Elastic constant C33, elastic constant C13 and elastic constant C12 computed for crystals that contain cadmium

We calculated the elastic constant C33, elastic constant C13 and elastic constant C12 of 9 crystals that contain cadmium with PBE+D3(BJ), using GPAW. The results are listed below.

| crystal | structure | C33 (GPa) | C13 (GPa) | C12 (GPa) |
|---|---|---|---|---|
| CdSe | wurtzite | 80.6 | 37.2 | 44.25 |
| MgCdPI | P3m1 | 31.0 | 8.1 | 37.62 |
| CdIBr | P-4m2 | 14.5 | 11.2 | 4.96 |
| CdSe | P3_221 | 73.0 | 18.6 | 7.43 |
| CdHgI4 | P-4m2 | 15.3 | 10.6 | 4.47 |
| CdTe | wurtzite | 69.2 | 27.6 | 34.23 |
| CdHgI2Br2 | P-4m2 | 14.8 | 11.6 | 5.21 |
| CdSe | P4/nmm | 28.6 | 25.9 | 47.07 |
| CdBr2 | R-3m | 21.8 | 9.4 | 18.10 |

The elastic constant C33 and the elastic constant C12 tend to rise together: a higher elastic constant C33 usually comes with a higher elastic constant C12. CdSe (P3_221) and CdSe (P4/nmm) go against this tendency. CdSe (P3_221) has the higher elastic constant C33 (73.0 GPa against 28.6 GPa), yet its elastic constant C12 is lower: 7.43 GPa against 47.07 GPa.

The mean elastic constant C33 is 18.9 GPa among the 4 crystals that contain iodine and 54.6 GPa among the rest. CdSe (wurtzite) has the highest elastic constant C33 in the table, 80.6 GPa, and CdIBr has the lowest elastic constant C33, 14.5 GPa.